# Band gap and formation energy of selected crystals of four elements

For 6 crystals of four elements I calculated band gap and formation energy with PBEsol. The runs were done in ABINIT, and the results are in the table. Mean atomic mass comes from the formula alone, not from the calculations.

```
crystal     structure  band gap (eV)  mean atomic mass (u)  formation energy (eV/atom)
Ba2SrHf3O9       Cmmm           3.60                  69.4                       -3.44
Ca2TiSnO6        I4/m           3.18                  34.3                       -2.74
Sr2HfTiO6      P4/mbm           2.03                  49.8                       -3.36
Ba3HfTi2O9     P4/mmm           1.82                  55.3                       -3.28
YAl2InN4          R3m           1.15                  39.2                       -0.92
KVAgF6          F-43m           0.00                  34.7                       -2.43
```

As formation energy goes up, band gap mostly goes down: entries with a higher formation energy usually show a smaller band gap. Ca2TiSnO6 and Sr2HfTiO6 do not fit the tendency. The formation energy of Ca2TiSnO6 is higher (-2.74 eV/atom against -3.36 eV/atom), while its band gap is larger (3.18 eV against 2.03 eV). The largest band gap in the table belongs to Ba2SrHf3O9 (3.60 eV), the smallest to KVAgF6 (0.00 eV).